Here are 13 crystals of three elements, each with its minimum optical phonon frequency, volume per atom, formation energy and maximum zone-centre phonon frequency without LO shift as calculated by HSE06. The calculations were run in the unnamed plane-wave code.

| crystal | min. optical phonon at Γ (cm⁻¹) | volume per atom (Å³) | formation energy (eV/atom) | max. phonon at Γ, no LO shift (cm⁻¹) |
|---|---|---|---|---|
| NiAuSn (I4/mmm) | 60.89 | 17.23 | -0.09 | 198.4 |
| BaAsF (Cmcm) | 69.60 | 24.30 | -2.46 | 248.5 |
| TaNb2W5 (I4/mmm) | 147.78 | 16.42 | -0.07 | 267.5 |
| TaW5Mo2 (I4/mmm) | 131.03 | 15.91 | -0.06 | 270.5 |
| V6GeSn (Pm-3) | 120.19 | 13.99 | -0.27 | 285.0 |
| Y3ScO (Pm-3m) | 142.52 | 23.30 | -1.12 | 295.5 |
| Ti2InW (P4/mmm) | 122.15 | 17.29 | -0.21 | 306.3 |
| Y3InO (Pm-3m) | 113.59 | 21.65 | -1.50 | 385.4 |
| Ti3TaGe2 (I4mm) | 109.13 | 16.04 | -0.57 | 392.2 |
| NbBiO4 (P2/c) | 46.02 | 13.15 | -2.12 | 760.8 |
| ZrVO4 (Pc) | 138.69 | 10.63 | -3.07 | 782.7 |
| TaV3C4 (Pm-3m) | 205.45 | 9.39 | -0.54 | 791.4 |
| Al4GaN5 (R-3m) | 140.19 | 8.42 | -1.09 | 868.5 |

Of all the crystals in the table, BaAsF has the largest volume per atom, at 24.30 Å³, and Al4GaN5 has the smallest, at 8.42 Å³. There is a general tendency in the table for a larger volume per atom to go along with a lower maximum zone-centre phonon frequency without LO shift. Compare Y3InO and TaW5Mo2: the volume per atom is larger for Y3InO (21.65 Å³, against 15.91 Å³), while the maximum zone-centre phonon frequency without LO shift is higher (385.4 cm⁻¹, against 270.5 cm⁻¹). Of the crystals in the table, 3 contain vanadium. Their mean volume per atom is 11.34 Å³, against 17.37 Å³ for the others.